**Young's modulus and density of states at the Fermi level of crystals that contain titanium**

For 9 crystals that contain titanium, the table gives the Young's modulus and density of states at the Fermi level. These values come from calculations with PBE, carried out in the unnamed code. The mean atomic mass in the table is taken from the formula rather than from the calculations.

| crystal | Young's modulus (GPa) | mean atomic mass (u) | DOS at the Fermi level (states/eV per atom) |
|---|---|---|---|
| Ba2TiPbO6 (P4/mmm) | 192.9 | 62.6 | 0.023 |
| Ti4Al3Ga (Pmmm) | 174.2 | 42.8 | 0.874 |
| Ti2CN (P4/mmm) | 479.0 | 30.4 | 0.320 |
| Ti2CuAg (P4mm) | 142.6 | 66.8 | 0.615 |
| ZrTi2N3 (Immm) | 400.0 | 38.2 | 0.429 |
| TiNb (Cmmm) | 100.2 | 70.4 | 1.755 |
| TiGe (P6_3/mmc) | 47.4 | 60.2 | 0.258 |
| TiNb (CsCl type) | 24.5 | 70.4 | 2.086 |
| TiMo (Cmmm) | 118.2 | 71.9 | 1.199 |

- If we compare the Young's modulus with the mean atomic mass, the one generally rises as the other falls, though not in every case.
- One exception is Ti2CuAg compared with TiGe. Although the Young's modulus of Ti2CuAg is higher, at 142.6 GPa against 47.4 GPa, its mean atomic mass of 66.8 u is higher than the 60.2 u of TiGe.
- Of all the crystals listed, Ti2CN has the highest Young's modulus (479.0 GPa) and TiNb (CsCl type) the lowest (24.5 GPa).